The elastic constant C12 and volume per atom below are computed values. We got them with MACE-MPA-0 in MACE, for 9 crystals of four elements. One column doesn't come from the calculations: the mean atomic mass. You get that from the formula.

\begin{tabular}{lrrrr}
\hline
crystal & structure & C12 (GPa) & mean atomic mass (u) & volume per atom (Å³) \\
\hline
ZrGe2SnO6 & P4/mmm & 151.1 & 45 & 13.795 \\
LaCr2BO6 & R32 & 145.7 & 35 & 11.104 \\
Sc3Zn2GaO8 & R-3m & 118.0 & 33 & 11.924 \\
Sc2SnPbO6 & R-3 & 116.6 & 51 & 14.649 \\
YbGdAl2O6 & P-3m1 & 96.8 & 48 & 12.230 \\
Sr2MgWO6 & Fm-3m & 80.8 & 48 & 12.942 \\
KZn4BiO3 & P-6m2 & 54.9 & 62 & 19.312 \\
CdSnTeS & R3m & 33.2 & 98 & 27.109 \\
MgCu2SiS4 & P-3m1 & 19.7 & 38 & 19.657 \\
\hline
\end{tabular}

Now compare the elastic constant C12 with the volume per atom. A higher elastic constant C12 mostly comes with a smaller volume per atom. Here's an exception. The elastic constant C12 of ZrGe2SnO6, 151.1 GPa, is higher than the 118.0 GPa of Sc3Zn2GaO8. Even so, the volume per atom of ZrGe2SnO6 is larger: 13.795 Å³, where Sc3Zn2GaO8 has 11.924 Å³. Same thing with Sc2SnPbO6 and Sr2MgWO6. Look at elastic constant C12 first. Sc2SnPbO6 is at 116.6 GPa and Sr2MgWO6 is at 80.8 GPa, so Sc2SnPbO6 has the higher elastic constant C12. Now volume per atom. Sc2SnPbO6 is at 14.649 Å³ and Sr2MgWO6 is at 12.942 Å³. So the volume per atom of Sc2SnPbO6 is larger. The elastic constant C12 runs from 19.7 GPa for MgCu2SiS4 up to 151.1 GPa for ZrGe2SnO6.